Calculated values of the effective electron mass, minimum direct gap, effective hole mass and formation energy are reported here for 16 crystals that contain silicon. All calculations used r2SCAN as implemented in GPAW.

```
crystal             electron mass (mₑ)  minimum direct gap (eV)  hole mass (mₑ)  formation energy (eV/atom)
HfSi3O8 (P3m1)                   0.698                      5.1             1.6                     -2.9798
NaLaSi2O6 (P4/mmm)               0.378                      4.9             1.2                     -2.8787
KScSiO4 (P6_3)                   0.553                      4.9             2.8                     -3.0595
SiGe3O8 (C2)                     0.496                      4.5             2.6                     -2.0102
Sc2Si2O7 (Fd-3m)                 1.845                      4.4             1.4                     -3.3353
SrSi6N8 (Imm2)                   1.640                      4.1             1.5                     -1.2442
Si3Sn2O10 (Imm2)                 0.843                      4.0             3.0                     -2.2833
SiGeO4 (I4_1md)                  0.363                      3.9             1.3                     -2.2874
Zn4Si3GeN8 (P-4)                 0.300                      3.5             1.3                     -0.7721
Zn2SiO4 (Pbam)                   0.307                      3.1             1.2                     -2.0502
SiC (Imm2)                       0.313                      1.9             0.5                      0.1964
Ti2SiGeO8 (Imm2)                 1.357                      1.9             1.6                     -2.7346
Si4SnC5 (Imm2)                   0.295                      1.4             0.6                     -0.0617
Si9C (I-4)                       0.266                      1.4             0.3                      0.0607
Si5Sn3 (P-43m)                   0.177                      0.8             0.2                      0.1398
Si5Ge3Sn2 (Cm)                   0.241                      0.6             0.1                      0.0697
```

Crystals with a larger minimum direct gap tend to have a lower formation energy. The tendency does not hold for SrSi6N8 compared with Ti2SiGeO8. Although the minimum direct gap of SrSi6N8 is larger, 4.1 eV as opposed to 1.9 eV, its formation energy of -1.2442 eV/atom is higher than the -2.7346 eV/atom of Ti2SiGeO8. Of all entries, the minimum direct gap is largest for HfSi3O8, at 5.1 eV, and smallest for Si5Ge3Sn2, at 0.6 eV.